# Computed electron affinity and surface energy for films with (11-20) faces that contain sulfur

Here are the electron affinity and surface energy of 6 films with (11-20) faces that contain sulfur, as obtained from PBE calculations with Quantum ESPRESSO.

\begin{tabular}{lrrrr}
\hline
crystal & crystal structure & film & electron affinity (eV) & surface energy (J/m²) \\
\hline
CdZnS2(11-20) & P3m1 & 8.0 Å & 4.05 & 0.277 \\
Cd4HgS5(11-20) & R3m & 6.3 Å & 4.33 & 0.341 \\
Zn2SeS(11-20) & R3m & 5.9 Å & 3.71 & 0.373 \\
ZnS(11-20) & P6\_3mc & 7.7 Å & 3.63 & 0.384 \\
La2Se2S(11-20) & P-6m2 & 7.0 Å & 2.73 & 0.498 \\
Ca3Se2S(11-20) & P-6m2 & 10.2 Å & 2.46 & 0.713 \\
\hline
\end{tabular}

Cd4HgS5(11-20) has the largest electron affinity in the table at 4.33 eV, and Ca3Se2S(11-20) the smallest electron affinity at 2.46 eV. There is a tendency for the surface energy to be lower where the electron affinity is larger.

Cd4HgS5(11-20) has a larger electron affinity than CdZnS2(11-20) (4.33 eV vs. 4.05 eV), yet the surface energy of Cd4HgS5(11-20) is higher: 0.341 J/m² vs. 0.277 J/m². Averaged over the 3 entries that contain selenium, the electron affinity is 2.97 eV. The remaining crystals average 4.00 eV.